Below are 9 crystals that contain phosphorus with their density and effective electron mass, each calculated with r2SCAN using VASP.

\begin{tabular}{lrrr}
\hline
crystal & structure & density (g/cm³) & electron mass (mₑ) \\
\hline
B4P3N & P-43m & 3.075 & 0.45 \\
ScAl4Ga2InP8 & Pm & 3.134 & 0.64 \\
Zn4PC4N7 & P1 & 3.212 & 1.32 \\
MgSiP2O8 & Amm2 & 3.317 & 0.49 \\
Li4HgP2 & R-3m & 3.636 & 0.49 \\
AlGa3InAs3P2 & Cm & 4.650 & 0.09 \\
Al2Ga3InAs5P & Cm & 4.661 & 0.08 \\
Ga2In2AsP3 & R3m & 4.724 & 0.08 \\
AlGaInSb2P & C222\_1 & 4.846 & 0.07 \\
\hline
\end{tabular}

In most pairs of crystals, the one with the larger effective electron mass has the lower density. Compared with B4P3N, Zn4PC4N7 has a larger effective electron mass (1.32 mₑ against 0.45 mₑ) and still a density that is higher (3.212 g/cm³ against 3.075 g/cm³).

The table places AlGaInSb2P at the top in density with 4.846 g/cm³ and B4P3N at the bottom with 3.075 g/cm³. Averaged over the 3 crystals that contain arsenic, the density is 4.678 g/cm³. The remaining crystals average 3.537 g/cm³.